Listed in the table are the minimum direct gap and effective hole mass of 19 crystals of four elements, computed with PBEsol using the VASP code.

```
crystal      structure  minimum direct gap (eV)  hole mass (mₑ)
Zn5TeSe2S2         R3m                    0.322             0.3
Mg2Hg2Te3S        Pmm2                    0.365             0.1
ZnCdBi4Se8          C2                    0.374             0.4
YScInN3           I4mm                    0.574             0.4
Mg7CdTe2S6        P3m1                    0.696             0.5
Mg2Cd2HgS5         R3m                    0.872             0.3
B4SbAsP2            Cm                    0.925             0.3
Na3AlSeC          Ima2                    0.931             1.6
NaAlCd2Te4       I-42m                    1.146             0.3
ScAl2In2N5       I-4m2                    1.171             0.9
YAl4InN6          P3m1                    1.519             0.8
HfGe2SnO8         Cmmm                    1.772             1.5
Cs2AgPCl6        Fm-3m                    1.903             0.4
ZrSiPb2O6         P4mm                    2.047             0.6
Sr4ZrTi3O12       Pmmm                    2.113             1.3
TiHgB2O6           R-3                    2.453             1.0
Li3AuH4O4           Cm                    2.843             0.5
BaZrAl2O6        I-42m                    2.993             1.0
HfSiSnO6            P1                    3.337             3.8
```

HfSiSnO6 stands out with the largest minimum direct gap in the table (3.337 eV), while the smallest minimum direct gap belongs to Zn5TeSe2S2 (0.322 eV). If you sort the table by effective hole mass, you will find that a larger effective hole mass generally means a larger minimum direct gap. Not every pair follows this pattern. Compare Na3AlSeC and Li3AuH4O4: Na3AlSeC has the larger effective hole mass, 1.6 mₑ to 0.5 mₑ, and still its minimum direct gap, 0.931 eV, is smaller than the 2.843 eV of Li3AuH4O4. The mean minimum direct gap is 2.508 eV for the 7 crystals that contain oxygen and 0.900 eV for all other crystals in the table.